# The density and volume per atom of crystals with the bcc structure

Calculations with MS2, carried out in GPAW, provide the density and volume per atom of the 12 crystals with the bcc structure listed in the table below.

| crystal | density (g/cm³) | volume per atom (Å³) |
|---|---|---|
| Ru | 12.16 | 13.8 |
| Ta | 17.03 | 17.6 |
| Pt | 21.46 | 15.1 |
| Ti | 4.63 | 17.2 |
| Sn | 7.67 | 25.7 |
| Co | 8.90 | 11.0 |
| V | 6.34 | 13.3 |
| Bi | 11.70 | 29.7 |
| Mo | 10.29 | 15.5 |
| In | 7.52 | 25.4 |
| W | 19.56 | 15.6 |
| Fe | 8.39 | 11.0 |

No clear connection between the density and the volume per atom can be discerned in these data. Density may be expressed as the ratio of the mean atomic mass to the volume per atom. When these quantities are given in u and Å³ respectively, the factor 1.6605 converts the result to g/cm³.